Computed values of density of states near the Fermi level and formation energy for crystals that contain antimony

The table below lists the density of states near the Fermi level and formation energy of 13 crystals that contain antimony, all of which were calculated with PBE in VASP 6.6.1.

| crystal | structure | DOS within 0.2 eV of the Fermi level (states/eV per atom) | formation energy (eV/atom) |
|---|---|---|---|
| SbAsTe2Se | Imm2 | 0.618 | 0.041 |
| Bi3Sb4Br3 | C2/m | 0.541 | -0.112 |
| NaSb | NiAs type | 0.529 | 0.161 |
| InPtRuSb | Cm | 0.480 | -0.187 |
| GaSbTe2Se | Imm2 | 0.457 | -0.079 |
| Mg3Cu3Sb4 | P-43m | 0.456 | -0.023 |
| LiLa2NiSb4 | P-4m2 | 0.417 | -0.835 |
| Ga3Au3Sb2 | Pmm2 | 0.393 | -0.058 |
| In2SbN | P3m1 | 0.375 | 0.327 |
| KYGa2Sb2 | Pmm2 | 0.354 | -0.372 |
| GaInSbN3 | I4mm | 0.233 | 0.495 |
| Cu3Ag3SnSb | Pmm2 | 0.228 | 0.082 |
| Cd2SbCl | P3m1 | 0.203 | -0.338 |

The two ends of the range of formation energy are GaInSbN3, with the highest formation energy of 0.495 eV/atom, and LiLa2NiSb4, with the lowest formation energy of -0.835 eV/atom. The density of states near the Fermi level does not follow the formation energy in any obvious pattern across this set of crystals.